**Crystals that contain platinum: formation energy and mean nearest-neighbour distance**

The table lists the formation energy and mean nearest-neighbour distance of 10 crystals that contain platinum, calculated with AM05 in VASP 6.6.1.

```
crystal,structure,formation energy (eV/atom),mean nearest-neighbour distance (Å)
CoPtSi2,Pmc2_1,-0.748,2.2879
Ni3PtGe4,Pm,-0.415,2.3656
Pt4Si3Ge,Cmc2_1,-0.691,2.4307
Mn2Ni5Pt,P4/mmm,-0.131,2.4892
Pt4SiGe,P-6m2,-0.376,2.5289
TlPt5As,P4/mmm,-0.144,2.5954
InPt5As,P4/mmm,-0.351,2.5966
Nb6GaPt,Pm-3,-0.317,2.6225
PtReSb,half-Heusler,0.803,2.6583
FePt3,P4/mmm,-0.197,2.7129
```

Crystals with a larger mean nearest-neighbour distance mostly have a higher formation energy as well. InPt5As goes against this tendency: its mean nearest-neighbour distance is larger than that of Mn2Ni5Pt (2.5966 Å against 2.4892 Å), yet its formation energy is lower (-0.351 eV/atom against -0.131 eV/atom). The mean nearest-neighbour distance ranges from 2.2879 Å for CoPtSi2 to 2.7129 Å for FePt3.